Crystals of four elements: density of states near the Fermi level and maximum atomic spin moment

We calculated the density of states near the Fermi level and maximum atomic spin moment of 8 crystals of four elements. The method was HSE06. The program was the unnamed code. The results are collected in the table below. Before these calculations, the structures were relaxed. The method used for that step was PBEsol.

| crystal | structure | DOS within 0.2 eV of the Fermi level (states/eV per atom) | max. spin moment of an atom (μB) |
|---|---|---|---|
| MnAlNiRh | Pmmm | 0.181 | 4.063 |
| MnZnNiRh | Pmmm | 0.252 | 4.125 |
| Ca2FePbO6 | I4/m | 0.065 | 3.444 |
| CaCoNiSn2 | I-4m2 | 0.379 | 1.834 |
| ZrTiMo2N4 | P3m1 | 0.225 | 0.496 |
| Gd4BiSbS4 | P4/mmm | 0.388 | 7.026 |
| LaMnPO | P4/nmm | 0.215 | 3.387 |
| CaCoNiGe2 | I-4m2 | 0.381 | 1.655 |

The density of states near the Fermi level is highest for Gd4BiSbS4. Its value is 0.388 states/eV per atom. The density of states near the Fermi level is lowest for Ca2FePbO6. Its value is 0.065 states/eV per atom. The maximum atomic spin moment does not rise or fall in any clear way with the density of states near the Fermi level. For these crystals, the two seem unrelated. Gd4BiSbS4 and CaCoNiGe2 make an instructive pair. The density of states near the Fermi level is 0.388 states/eV per atom for Gd4BiSbS4 and 0.381 states/eV per atom for CaCoNiGe2. The maximum atomic spin moment, however, is 7.026 μB for Gd4BiSbS4 and 1.655 μB for CaCoNiGe2.